The table that follows reports the substitution energy and maximum atomic spin moment of 8 point defects in crystals that contain oxygen, each calculated with LDA in Quantum ESPRESSO 7.5.

\begin{tabular}{lrrrr}
\hline
crystal & crystal structure & defect & substitution energy (eV) & max. spin moment of an atom (μB) \\
\hline
Fe2SiO4 & spinel & B-doped, cell of 28 atoms & 1.39 & 3.4 \\
RbLiO & P6\_3/mmc & Ni-doped, cell of 24 atoms & 2.83 & 0.8 \\
Ta2O5 & Cmmm & N-doped, cell of 28 atoms & 4.85 & 0.5 \\
Rb3TaO8 & I-42m & F-doped, cell of 24 atoms & -1.90 & 0.2 \\
GaIn3O6 & R3 & Hg-doped, cell of 40 atoms & 5.68 & 0.2 \\
Ba3W2O9 & R-3c & K-doped, cell of 28 atoms & 4.76 & 0.1 \\
ScIn3O6 & R3 & Zn-doped, cell of 40 atoms & 2.68 & 0.1 \\
Li2NbBiO6 & R3 & Sn-doped, cell of 40 atoms & -0.79 & 0.1 \\
\hline
\end{tabular}

The highest substitution energy in the table belongs to Hg-doped GaIn3O6 (5.68 eV), and the lowest belongs to F-doped Rb3TaO8 (-1.90 eV). The data give no clear sign that the substitution energy depends on the maximum atomic spin moment in this set.